We calculated the volume per atom and density of 12 crystals that contain phosphorus with PBE in VASP, and the table summarizes the results. The mean atomic mass is included for reference. It is fixed by the formula, not computed.

| crystal | structure | volume per atom (Å³) | density (g/cm³) | mean atomic mass (u) |
|---|---|---|---|---|
| HgPI3 | cubic perovskite | 34.9 | 5.83 | 122 |
| Ca3P | Cu3Au type | 27.1 | 2.32 | 38 |
| SrP10 | Fm-3m | 23.2 | 2.59 | 36 |
| Ge5P | I4/mmm | 23.1 | 4.71 | 66 |
| Ga2InP3 | P3m1 | 22.7 | 4.24 | 58 |
| Al2GaP3 | P31m | 20.8 | 2.88 | 36 |
| Si2P | Cmmm | 16.5 | 2.92 | 29 |
| NbP | NiAs type | 16.0 | 6.44 | 62 |
| TlPO2 | P-4m2 | 15.8 | 7.03 | 67 |
| Ni2HgP2 | I4/mmm | 14.7 | 8.56 | 76 |
| AlB2P3 | P3m1 | 14.5 | 2.69 | 24 |
| Be4PdP | F-43m | 10.2 | 4.70 | 29 |

The density and the mean atomic mass tend to go together in this table: a higher density usually comes with a higher mean atomic mass. Compare Si2P with Ca3P. Although Si2P has the higher density (2.92 g/cm³ versus 2.32 g/cm³), its mean atomic mass of 29 u is lower than the 38 u of Ca3P. It may seem surprising that Ca3P is less dense than Si2P although its atoms are heavier. The explanation is that they take up more room, 27.1 Å³ per atom against 16.5 Å³, and density is the mean atomic mass divided by the volume per atom. Looking at the density column, the largest value is 8.56 g/cm³ for Ni2HgP2 and the smallest is 2.32 g/cm³ for Ca3P.